### Zinc-doped crystals: maximum gap near the Fermi level and maximum atomic spin moment

The table below lists the maximum gap near the Fermi level and maximum atomic spin moment of 11 zinc-doped crystals, all calculated with PBEsol in GPAW.

\begin{tabular}{lrrrr}
\hline
crystal & crystal structure & defect & max. gap near the Fermi level (eV) & max. spin moment of an atom (μB) \\
\hline
LiCl & Immm & Zn-doped, +1.5\% biaxial strain in the (110) plane, cell of 54 atoms & 3.598 & 0.422 \\
AlBO3 & R-3c & Zn-doped, cell of 40 atoms & 5.270 & 0.124 \\
TlGeF3 & – & Zn-doped, sheet, cell of 20 atoms & 1.726 & 0.289 \\
CrF3 & R-3c & Zn-doped, cell of 32 atoms & 1.025 & 2.699 \\
CsAlO2 & Fd-3m & Zn-doped, cell of 32 atoms & 4.098 & 0.084 \\
InCl3 & – & Zn-doped, sheet, cell of 32 atoms & 3.839 & 0.060 \\
CrCuS2 & R3m & Zn-doped, cell of 28 atoms & 0.315 & 2.609 \\
AlInO3 & R3c & Zn-doped, cell of 40 atoms & 2.246 & 0.090 \\
GaS & – & Zn-doped, sheet, cell of 36 atoms & 1.836 & 0.118 \\
Y3AlO6 & R3 & Zn-doped, cell of 40 atoms & 4.236 & 0.105 \\
AlFeBi2O6 & R3 & Zn-doped, cell of 40 atoms & 0.443 & 3.671 \\
\hline
\end{tabular}

Among these crystals, Zn-doped AlFeBi2O6 has the largest maximum atomic spin moment, at 3.671 μB, while Zn-doped InCl3 has the smallest, at 0.060 μB. Crystals with a larger maximum atomic spin moment tend to have a smaller maximum gap near the Fermi level.

Among the departures from this tendency is Zn-doped AlBO3. Its maximum atomic spin moment of 0.124 μB exceeds the 0.060 μB of Zn-doped InCl3, whereas its maximum gap near the Fermi level (5.270 eV) is larger than the 3.839 eV found for Zn-doped InCl3. Likewise, Zn-doped LiCl has a larger maximum atomic spin moment than Zn-doped GaS (0.422 μB and 0.118 μB, respectively), but the maximum gap near the Fermi level of Zn-doped LiCl is larger: 3.598 eV, compared with 1.836 eV for Zn-doped GaS.